For 7 crystals that contain tin, the table gives effective electron mass and maximum zone-centre phonon frequency without LO shift as calculated with PBE+D3(BJ) in VASP 6.6.1.

| crystal | structure | electron mass (mₑ) | max. phonon at Γ, no LO shift (cm⁻¹) |
|---|---|---|---|
| SnPbP2 | P3m1 | 0.33 | 362.2 |
| SnPbP2 | R3m | 0.39 | 368.0 |
| GeSnS4 | P2/m | 0.51 | 360.6 |
| Sn2SeS3 | P3m1 | 0.33 | 336.4 |
| ZnSn5O6 | Pm | 0.39 | 511.4 |
| ZnSnS2 | Cm | 0.26 | 304.9 |
| CsSnBr3 | cubic perovskite | 0.10 | 51.9 |

The effective electron mass ranges from 0.10 mₑ for CsSnBr3 to 0.51 mₑ for GeSnS4. The maximum zone-centre phonon frequency without LO shift mostly rises with the effective electron mass: a larger effective electron mass tends to mean a higher maximum zone-centre phonon frequency without LO shift. Against this tendency, GeSnS4 has a larger effective electron mass than SnPbP2 (R3m) (0.51 mₑ against 0.39 mₑ) and yet a lower maximum zone-centre phonon frequency without LO shift (360.6 cm⁻¹ against 368.0 cm⁻¹).